The following table holds volume per atom and density of 15 crystals of three elements, as computed with PBE in VASP 6.6.1. Mean atomic mass needs no calculation. The formula fixes it.

```
crystal                    mean atomic mass (u)  volume per atom (Å³)  density (g/cm³)
Ge3PS4 (P-43m)                               47                  33.7             2.32
BaCd3Se4 (Pm-3m)                             99                  28.5             5.75
Ba2AlO (P4/mmm)                              79                  26.5             4.97
GaSn4S3 (P4/nmm)                             80                  26.0             5.12
La3YO2 (P4/mmm)                              90                  22.4             6.66
Ge2Sb2O (P3m1)                               81                  22.0             6.11
NbSnS4 (P4/mmm)                              57                  20.2             4.65
Sn2TeO3 (P6mm)                               69                  20.1             5.69
ScPt3S (P-6m2)                              132                  18.6            11.80
WCl2F4 (P-4m2)                               47                  14.3             5.47
GaInN2 (P3m1)                                53                  13.9             6.34
LiCrF3 (cubic perovskite)                    23                  13.7             2.82
Al2GaN3 (I-4m2)                              28                  11.0             4.16
LiPdC4 (P4/mmm)                              27                  10.1             4.43
MgZrH4 (P4/mmm)                              20                   8.8             3.74
```

Among these crystals, Ge3PS4 shows the largest volume per atom (33.7 Å³), while MgZrH4 shows the smallest (8.8 Å³). The table shows the mean atomic mass mostly following the volume per atom: larger volume per atom, higher mean atomic mass.

Compare Ge3PS4 with ScPt3S: the volume per atom of Ge3PS4 is larger (33.7 Å³ against 18.6 Å³), and still its mean atomic mass is lower, at 47 u against 132 u. Among these crystals, 4 contain sulfur. Their volume per atom averages 24.6 Å³, while the rest average 17.4 Å³.